The table below lists the density and elastic constant C44 of 12 crystals of space group Pm-3m, all calculated with SevenNet-0 in SevenNet.

<table>
<tr><th>crystal</th><th>density (g/cm³)</th><th>C44 (GPa)</th></tr>
<tr><td>Ca3SnS</td><td>3.031</td><td>15</td></tr>
<tr><td>Mg3GaN</td><td>3.170</td><td>29</td></tr>
<tr><td>Zr3VC4</td><td>6.265</td><td>114</td></tr>
<tr><td>ZnSn3Te4</td><td>6.347</td><td>8</td></tr>
<tr><td>TiGa3N4</td><td>6.631</td><td>122</td></tr>
<tr><td>Sn</td><td>6.677</td><td>8</td></tr>
<tr><td>Zr3CrN4</td><td>6.811</td><td>81</td></tr>
<tr><td>V3CdN</td><td>7.312</td><td>46</td></tr>
<tr><td>Mn4N</td><td>7.394</td><td>51</td></tr>
<tr><td>Fe3PdN</td><td>8.299</td><td>61</td></tr>
<tr><td>Co3PbC</td><td>11.057</td><td>32</td></tr>
<tr><td>Ta4N</td><td>15.244</td><td>15</td></tr>
</table>

For these crystals, the density and the elastic constant C44 appear to be unrelated. In density, Zr3VC4 and ZnSn3Te4 hardly differ (6.265 g/cm³ against 6.347 g/cm³). In elastic constant C44, however, they are well apart, at 114 GPa and 8 GPa.